# Crystals of space group Pmm2 that contain nickel compared by density of states near the Fermi level and net spin moment per atom

The table lists the density of states near the Fermi level and net spin moment per atom of 11 crystals of space group Pmm2 that contain nickel, calculated with PBE in FLEUR. A relaxation with PBEsol precedes these calculations and supplies the structures. The formula alone fixes the mean atomic mass, so this column does not depend on the calculations.

```
crystal      mean atomic mass (u)  DOS within 0.2 eV of the Fermi level (states/eV per atom)  net moment per atom (μB)
MnCoNi5Pd                    64.2                                                      1.315                      1.01
FeCo2Ni4Cu                   59.0                                                      0.887                      1.01
MnFeNi5Ir                    74.6                                                      1.055                      1.08
Mn2CoNi4Pt                   74.8                                                      1.138                      1.13
Mn2Ni4PdPt                   80.8                                                      0.966                      1.16
MnFeNi5Pt                    74.9                                                      0.757                      1.21
MnNi2Pt                      91.9                                                      1.048                      1.26
Fe2Co2Ni3Pd                  64.0                                                      0.724                      1.39
MnCoNiPd                     69.7                                                      0.790                      1.55
FeNi                         57.3                                                      0.838                      1.59
FeCoNi                       57.8                                                      0.764                      1.61
```

With 0.757 states/eV per atom and 0.764 states/eV per atom, MnFeNi5Pt and FeCoNi almost match in density of states near the Fermi level, yet they reach a net spin moment per atom of 1.21 μB and 1.61 μB. As a rule, the net spin moment per atom is smaller where the density of states near the Fermi level is higher. Compare FeNi with MnFeNi5Pt: the density of states near the Fermi level is 0.838 states/eV per atom for FeNi and 0.757 states/eV per atom for MnFeNi5Pt, while the net spin moment per atom is 1.59 μB and 1.21 μB. So the crystal with the higher density of states near the Fermi level here has the larger net spin moment per atom. Some of these crystals exist only on paper, and calculations like these cannot show whether all of them can be made.